**Density of states near the Fermi level, density and formation energy of crystals that contain platinum, calculated values**

Using VASP with rev-vdW-DF2, the density of states near the Fermi level, density and formation energy were calculated for 8 crystals that contain platinum, and the results are collected below.

<table>
<tr><th>crystal</th><th>DOS within 0.2 eV of the Fermi level (states/eV per atom)</th><th>density (g/cm³)</th><th>formation energy (eV/atom)</th></tr>
<tr><td>Co2PtSi6 (P-3m1)</td><td>0.3</td><td>6.41</td><td>-0.443</td></tr>
<tr><td>PdPtS4 (P2/m)</td><td>0.2</td><td>6.77</td><td>-0.406</td></tr>
<tr><td>ZrPtSe4 (P2/m)</td><td>0.1</td><td>7.22</td><td>-0.777</td></tr>
<tr><td>Al5Ni4Pt (P4/mmm)</td><td>0.4</td><td>7.53</td><td>-0.719</td></tr>
<tr><td>CdPtGe2O4 (Cm)</td><td>0.2</td><td>8.01</td><td>-0.899</td></tr>
<tr><td>PtW2Te4Se2 (P3m1)</td><td>0.4</td><td>9.23</td><td>-0.057</td></tr>
<tr><td>MgGaAgPt (F-43m)</td><td>0.3</td><td>10.14</td><td>-0.337</td></tr>
<tr><td>MnPtBi (P4_2/mmc)</td><td>0.5</td><td>11.53</td><td>0.099</td></tr>
</table>

Of all entries, the density of states near the Fermi level is highest for MnPtBi, at 0.5 states/eV per atom, and lowest for ZrPtSe4, at 0.1 states/eV per atom. A higher formation energy is, for the most part, accompanied by a higher density of states near the Fermi level. The tendency does not hold for PdPtS4 compared with Al5Ni4Pt. Although the formation energy of PdPtS4 is higher, -0.406 eV/atom as opposed to -0.719 eV/atom, its density of states near the Fermi level of 0.2 states/eV per atom is lower than the 0.4 states/eV per atom of Al5Ni4Pt.